# Results for crystals of space group Pm: mean nearest-neighbour distance, minimum optical phonon frequency and Poisson's ratio

Below are 15 crystals of space group Pm with their mean nearest-neighbour distance, minimum optical phonon frequency and Poisson's ratio, as calculated in UPET 0.3.1 with PET-MAD-S 1.6. The mean atomic mass is simply derived from the formula, so it does not depend on the calculations.

```
crystal,mean atomic mass (u),mean nearest-neighbour distance (Å),min. optical phonon at Γ (cm⁻¹),Poisson's ratio
In3Ag3PbSb,124.63,2.8302,28,0.3922
InCuAgSn,101.24,2.7170,45,0.4124
Cu2AgSn,88.42,2.6707,60,0.3666
In8Sb3P5,89.92,2.6044,35,0.2992
ZrTi3Si3Ge,48.96,2.5256,133,0.2415
ZrTi3Si4,43.40,2.5019,157,0.2203
HfTi2TaSi8,56.65,2.5013,113,0.2201
HfTi7Si8,46.14,2.4841,90,0.2214
Ti3NbSi4,43.61,2.4744,160,0.2226
TiPt3Si4,93.18,2.4726,55,0.3186
Ti2PdPtSi4,63.70,2.4644,72,0.3688
PdPt3Si2Ge2,111.64,2.4458,38,0.3294
Pt3IrSi4,111.22,2.4156,35,0.2966
Ti2PtIrSi4,74.42,2.4050,40,0.3659
Zr3TiN2,58.26,2.1959,68,0.2775
```

On the whole, the minimum optical phonon frequency and the mean atomic mass move in opposite directions: a higher minimum optical phonon frequency tends to come with a lower mean atomic mass. InCuAgSn and In8Sb3P5 do not follow this. The minimum optical phonon frequency of InCuAgSn is higher (45 cm⁻¹ versus 35 cm⁻¹), but its mean atomic mass of 101.24 u is higher than the 89.92 u of In8Sb3P5.

If we split the table, the 9 crystals that contain titanium average 99 cm⁻¹ in minimum optical phonon frequency, and the remaining ones 40 cm⁻¹. Of all crystals in the table, Ti3NbSi4 has the highest minimum optical phonon frequency (160 cm⁻¹) and In3Ag3PbSb the lowest minimum optical phonon frequency (28 cm⁻¹).

Keep in mind that these calculations say nothing about whether every crystal here can be made. Some are known only on paper.